## Calculated volume per atom, effective electron mass and minimum direct gap for crystals that contain copper

Calculations with PBEsol in VASP 6.6.1 give the volume per atom, effective electron mass and minimum direct gap of the 6 crystals that contain copper shown in the table.

<table>
<tr><th>crystal</th><th>volume per atom (Å³)</th><th>electron mass (mₑ)</th><th>minimum direct gap (eV)</th></tr>
<tr><td>YInCu2O4 (P-3m1)</td><td>14.4</td><td>0.47</td><td>0.84</td></tr>
<tr><td>Sc2CuAgO4 (P-6m2)</td><td>13.1</td><td>0.77</td><td>2.31</td></tr>
<tr><td>TaNbCu2O6 (R-3)</td><td>10.9</td><td>0.55</td><td>0.56</td></tr>
<tr><td>AlIn2Cu3O6 (P-3m1)</td><td>12.4</td><td>0.55</td><td>0.97</td></tr>
<tr><td>Cu2WSnO6 (R-3)</td><td>10.9</td><td>0.91</td><td>0.70</td></tr>
<tr><td>Al3CuP2Se2 (P-4m2)</td><td>20.9</td><td>0.40</td><td>0.90</td></tr>
</table>

The volume per atom and the effective electron mass tend to run in opposite directions: where the volume per atom is larger, the effective electron mass is usually smaller. The trend does not hold for every pair. Sc2CuAgO4 has the larger volume per atom (13.1 Å³ against 10.9 Å³), yet its effective electron mass is larger than that of TaNbCu2O6 (0.77 mₑ against 0.55 mₑ).